Calculations with PET-MAD-S 1.6 in UPET gave the Young's modulus, longitudinal speed of sound and elastic constant C33 of the 7 crystals of space group R3 that contain tin listed here.

```
crystal      Young's modulus (GPa)  longitudinal speed of sound (km/s)  C33 (GPa)
Ge3Sn3N8                     175.6                                6.23     311.82
GeSn6C5                      163.3                                5.47     232.70
Al3Pd4Sn                     145.4                                5.02     212.27
Ru4GeSn3                     162.9                                4.63     249.04
Cu3AuPd2Sn6                   67.3                                3.63     150.81
Cu3Au2PdSn6                   69.0                                3.53     153.96
CuAuSn2                       65.7                                3.40     150.76
```

The highest Young's modulus was calculated for Ge3Sn3N8, at 175.6 GPa, and the lowest Young's modulus for CuAuSn2, at 65.7 GPa. The crystals with the higher Young's modulus generally also had the higher elastic constant C33. Not every crystal followed this tendency. GeSn6C5, with a Young's modulus of 163.3 GPa, had a higher Young's modulus than Ru4GeSn3 (162.9 GPa), yet its elastic constant C33 of 232.70 GPa was lower than the 249.04 GPa of Ru4GeSn3. A mean Young's modulus of 67.3 GPa was found for the 3 crystals that contain gold, compared with 161.8 GPa for the remainder.